### Calculated mean nearest-neighbour distance, formation energy and transverse speed of sound of crystals of space group Pm

All the values in the table below come from calculations, not measurements: PET-OMAD-S in UPET 0.3.1 was used to work out the mean nearest-neighbour distance, formation energy and transverse speed of sound of 8 crystals of space group Pm.

| crystal | mean nearest-neighbour distance (Å) | formation energy (eV/atom) | transverse speed of sound (km/s) |
|---|---|---|---|
| HfSi3Ge2N8 | 1.778 | −0.855 | 3.607 |
| TiNb2CN2 | 2.084 | −1.003 | 4.357 |
| Ta2NbCN2 | 2.089 | −0.961 | 3.658 |
| AlIn5Sb4N2 | 2.382 | 0.105 | 1.851 |
| ZrTiMo2Si4 | 2.501 | −0.626 | 3.968 |
| ZrTiTa2Si4 | 2.511 | −0.739 | 3.478 |
| InCuAgSn | 2.701 | 0.057 | 1.212 |
| Ba4I5Cl3 | 3.229 | −2.193 | 1.432 |

As a rule, crystals with a higher transverse speed of sound have a smaller mean nearest-neighbour distance, though there are exceptions. Not every pair follows this. The mean nearest-neighbour distance of ZrTiMo2Si4 (2.501 Å) is larger than that of HfSi3Ge2N8 (1.778 Å), even though ZrTiMo2Si4 has a higher transverse speed of sound, 3.968 km/s against 3.607 km/s. The highest transverse speed of sound in this table is that of TiNb2CN2, 4.357 km/s, while the lowest is that of InCuAgSn, 1.212 km/s. The mean transverse speed of sound is 3.934 km/s for the 3 crystals that contain titanium, and 2.352 km/s for those that do not.